Calculated shear modulus and volume per atom for crystals of space group P3m1

The following shear modulus and volume per atom of 18 crystals of space group P3m1 were calculated with LAMMPS at the EAM level.

```
crystal     shear modulus (GPa)  volume per atom (Å³)
TaFe8W3                   98.35                 12.86
FeCoNi9Pt                 75.22                 11.06
Zr2Ta                     41.81                 21.17
Co5Ni2Pt3                 58.25                 12.45
Co7Cu3                    63.39                 11.33
Fe3Co10Pt                 52.18                 11.44
NiPd                      50.86                 13.18
Al2NiCuPt                 35.44                 14.64
Fe2Co2NiPd                51.58                 11.99
Co5Ni4Pt                  63.80                 11.40
Co9Cu5                    61.73                 11.38
Ti2Cu3Ag                  32.57                 15.14
Co3Ni2Pd5                 53.49                 13.17
Fe2NiAg                   37.57                 13.24
CoNiPd2                   52.63                 13.17
Ti2Ta                     42.42                 17.85
Fe8W3Mo                   97.95                 12.87
Fe3Co10Pd                 52.98                 11.52
```

Among these crystals, the largest volume per atom belongs to Zr2Ta and the smallest volume per atom to FeCoNi9Pt. In general, the volume per atom is smaller where the shear modulus is higher.

TaFe8W3 and Co9Cu5 go against this tendency: TaFe8W3 has the higher shear modulus (98.35 GPa against 61.73 GPa), yet its volume per atom is larger (12.86 Å³ against 11.38 Å³). Fe8W3Mo is also an exception: its shear modulus of 97.95 GPa is higher than the 52.18 GPa of Fe3Co10Pt, yet its volume per atom of 12.87 Å³ is larger than that of Fe3Co10Pt (11.44 Å³).